The values in the table are computed ones: the formation energy, mean nearest-neighbour distance and density of 14 crystals of space group Amm2, from PBEsol runs in GPAW 26.7.0.

```
crystal,formation energy (eV/atom),mean nearest-neighbour distance (Å),density (g/cm³)
HfTiPb2S6,-0.958,2.4152,5.88
Cd3PbTe4,-0.267,2.8422,5.96
LiBiS2,-0.645,2.5827,5.29
TaNbMoP3,-0.959,2.4873,8.49
Co3Pd2RuSi3,-0.489,2.3145,8.71
Pd2Pt3RuSi3,-0.635,2.4204,12.72
Fe2CoMo3B3,-0.433,2.2107,8.94
HfWSi4,-0.300,2.5879,8.83
CuAgO4,0.170,1.9575,6.24
FeWSi2,-0.101,2.3935,9.44
Hf3Ti3Al2Ni,-0.292,2.6582,8.34
AlGaIn2As4,-0.273,2.5134,5.12
AlGa7Pt4,-0.630,2.5573,10.35
W2Si3Ge,-0.321,2.6110,10.53
```

Knowing the density of a crystal in this table tells you little about its mean nearest-neighbour distance. The mean density is 10.05 g/cm³ among the 5 crystals that contain silicon and 7.18 g/cm³ among the rest.